### Values of maximum atomic spin moment and band gap on the k-point mesh in crystals that contain cobalt

The table lists the maximum atomic spin moment and band gap on the k-point mesh of 12 crystals that contain cobalt, calculated with r2SCAN in VASP. Geometries were taken from a prior relaxation with PBE+U. Gaps under 0.1 eV are given as zero.

| crystal | max. spin moment of an atom (μB) | gap on the k-point mesh (eV) |
|---|---|---|
| Al2Fe2Co2O9 (Pbam) | 3.99 | 0.79 |
| MnCoP2O8 (P2_1/m) | 3.72 | 0.30 |
| Sr2GaCoO5 (Fmmm) | 2.89 | 0.46 |
| Li3Co4SnO8 (C2/m) | 2.86 | 0.00 |
| Sr3CoRu2O9 (P-1) | 2.77 | 0.31 |
| RbK2Co2O4 (F222) | 2.75 | 0.26 |
| LiCr3Co2O8 (R3m) | 2.75 | 0.00 |
| NaTlCo2O4 (C2/m) | 2.75 | 0.00 |
| GaInCo2O5 (P6_3/mmc) | 2.65 | 0.37 |
| SrCo3Sn4O12 (Im-3) | 2.65 | 0.66 |
| NaTi2CoO6 (P4mm) | 1.77 | 1.31 |
| Co3Ni2AgO8 (R3m) | 1.64 | 0.00 |

Of all entries, the maximum atomic spin moment is largest for Al2Fe2Co2O9, at 3.99 μB, and smallest for Co3Ni2AgO8, at 1.64 μB. There is no clear relation between maximum atomic spin moment and band gap on the k-point mesh in this table.